Calculated density of states near the Fermi level and Fermi velocity of crystals of three elements

The density of states near the Fermi level and Fermi velocity given here for 7 crystals of three elements come from revPBE calculations in FLEUR. Before these calculations, each structure was relaxed with PBEsol. The formula, not the calculation, gives the mean atomic mass.

| crystal | structure | DOS within 0.2 eV of the Fermi level (states/eV per atom) | mean Fermi velocity (×10⁵ m/s) | mean atomic mass (u) |
|---|---|---|---|---|
| Co2NiRh | P3m1 | 1.1 | 2.968 | 69.87 |
| Co2RhRu | P3m1 | 1.0 | 3.635 | 80.46 |
| HfMoSi | P3m1 | 0.5 | 4.230 | 100.84 |
| In2SbP | P4/mmm | 0.6 | 7.313 | 95.59 |
| WMoN2 | P-3m1 | 0.4 | 7.428 | 76.95 |
| ZrTiN2 | P4/mmm | 0.4 | 7.467 | 41.78 |
| ZnInGe | half-Heusler | 0.5 | 9.278 | 84.28 |

As a rule, the Fermi velocity is lower where the density of states near the Fermi level is higher. Against this, ZnInGe has a higher density of states near the Fermi level than WMoN2 (0.5 states/eV per atom against 0.4 states/eV per atom) but a higher Fermi velocity (9.278 ×10⁵ m/s against 7.428 ×10⁵ m/s).